# Crystals of two elements, calculated maximum atomic spin moment, density of states near the Fermi level and degree of spin polarisation near the Fermi level

Below are 13 crystals of two elements with their maximum atomic spin moment, density of states near the Fermi level and degree of spin polarisation near the Fermi level. Each value was computed in VASP at the MS2 level. The crystal structures were relaxed beforehand with PBE.

```
crystal,structure,max. spin moment of an atom (μB),DOS within 0.2 eV of the Fermi level (states/eV per atom),degree of spin polarisation (%)
FeNi,R-3m,2.744,0.94,68.2
CoRh,CsCl type,2.242,0.65,67.4
FePd2,P-3m1,3.191,0.74,62.0
FeCo2,P-3m1,2.680,0.75,60.2
FeCo3,Cu3Au type,2.776,0.64,57.4
FeB,Pnma,1.257,0.58,56.5
FeNi,P4mm,2.805,0.69,53.7
FeCo,CsCl type,2.953,0.47,39.4
FePt2,P-3m1,3.167,0.71,35.1
MnFe2,Cmmm,2.396,0.75,32.1
TiSn,P-3m1,1.055,0.83,29.3
FePt3,Cu3Au type,3.421,0.91,23.5
VSe,NiAs type,2.418,0.31,6.5
```

Of all entries, FeNi (R-3m) shows the highest density of states near the Fermi level, 0.94 states/eV per atom. At the other end is VSe, with 0.31 states/eV per atom. Plotted against the density of states near the Fermi level, the maximum atomic spin moment shows no clear pattern.